GPAW 26.7.0 was used to calculate electron affinity, ionisation energy and minimum direct gap at the PBE+D3(BJ) level for 12 films with (11-20) faces, and the table reports the values obtained. The geometries are those obtained from an earlier relaxation with PBE.

| crystal | crystal structure | film | electron affinity (eV) | ionisation energy (eV) | minimum direct gap (eV) |
|---|---|---|---|---|---|
| AlGa2SbAs2(11-20) | P3m1 | 6.3 Å | 4.60 | 4.88 | 0.4 |
| GaInAsN(11-20) | R3m | 7.4 Å | 4.26 | 4.48 | 0.5 |
| Ge3Sn(11-20) | R3m | 8.5 Å, H-capped | 3.66 | 4.38 | 0.7 |
| Cd2AsCl(11-20) | P3m1 | 9.0 Å | 4.33 | 5.12 | 0.8 |
| Li4CdP2(11-20) | R-3m | 4.4 Å | 2.43 | 3.78 | 1.4 |
| GaBAs2(11-20) | R3m | 3.7 Å | 3.86 | 5.26 | 1.4 |
| CuCl(11-20) | wurtzite | 7.6 Å | 3.64 | 5.07 | 1.4 |
| Ga2AsP(11-20) | R3m | 8.0 Å | 3.97 | 5.18 | 1.5 |
| Li4IN(11-20) | R-3m | 7.7 Å | 1.85 | 3.65 | 1.8 |
| ZnS(11-20) | wurtzite | 5.8 Å | 3.52 | 6.28 | 2.8 |
| Mg2SeS(11-20) | P3m1 | 10.3 Å | 3.43 | 6.30 | 2.9 |
| MgZnSe2(11-20) | P3m1 | 4.1 Å | 3.19 | 6.26 | 3.1 |

Crystals with a larger electron affinity mostly have a smaller minimum direct gap. ZnS(11-20) and Li4CdP2(11-20) deviate from this tendency. ZnS(11-20) has the larger electron affinity of the two (3.52 eV against 2.43 eV), yet its minimum direct gap is larger than that of Li4CdP2(11-20) (2.8 eV against 1.4 eV). Another exception occurs for Ga2AsP(11-20) relative to Ge3Sn(11-20). Electron affinity: 3.97 eV for Ga2AsP(11-20), 3.66 eV for Ge3Sn(11-20), so the electron affinity of Ga2AsP(11-20) is larger. Minimum direct gap: 1.5 eV for Ga2AsP(11-20), 0.7 eV for Ge3Sn(11-20), so the minimum direct gap of Ga2AsP(11-20) is larger. The largest minimum direct gap in the table belongs to MgZnSe2(11-20) (3.1 eV), the smallest to AlGa2SbAs2(11-20) (0.4 eV).